# Volume per atom, elastic constant C12 and elastic constant C13 of crystals of space group P4/mmm

The table covers 12 crystals of space group P4/mmm. Their volume per atom, elastic constant C12 and elastic constant C13 were not measured but calculated, using SevenNet-0 as implemented in SevenNet. The column of mean atomic mass was derived from the chemical formula alone and was not calculated.

| crystal | volume per atom (Å³) | mean atomic mass (u) | C12 (GPa) | C13 (GPa) |
|---|---|---|---|---|
| TaW2Mo | 16.49 | 161.15 | 243.2 | 249 |
| MnFePt6 | 14.95 | 160.16 | 190.6 | 196 |
| TiCrN2 | 9.33 | 31.97 | 324.9 | 194 |
| AlCo2Mo | 12.29 | 60.20 | 94.9 | 131 |
| La3Al2FeO9 | 11.48 | 44.70 | 116.5 | 121 |
| TiNbPb2O6 | 13.27 | 65.12 | 135.0 | 109 |
| NaLaZr2O6 | 14.40 | 44.03 | 76.3 | 107 |
| CrGa2Fe | 12.79 | 61.82 | 60.7 | 106 |
| SrHf2SnO6 | 14.22 | 65.93 | 96.6 | 91 |
| Sr2ScNbO6 | 13.78 | 40.91 | 77.9 | 75 |
| Ba2GaAuO4 | 17.14 | 75.67 | 86.4 | 44 |
| CrMoO6 | 13.43 | 30.49 | 34.5 | 39 |

The elastic constant C12 ranged from 34.5 GPa for CrMoO6 to 324.9 GPa for TiCrN2. In most pairs of crystals, the one with the higher elastic constant C13 also had the higher elastic constant C12. An example that did not follow was CrGa2Fe against Ba2GaAuO4. The elastic constant C13 was 106 GPa for CrGa2Fe and 44 GPa for Ba2GaAuO4, yet the elastic constant C12 of CrGa2Fe (60.7 GPa) was lower than that of Ba2GaAuO4 (86.4 GPa). The 7 crystals that contain oxygen had a mean elastic constant C12 of 89.0 GPa, the others one of 182.9 GPa. The elastic constant C13 was about the same for MnFePt6 (196 GPa) and TiCrN2 (194 GPa), while the elastic constant C12 was not: 190.6 GPa for MnFePt6, 324.9 GPa for TiCrN2.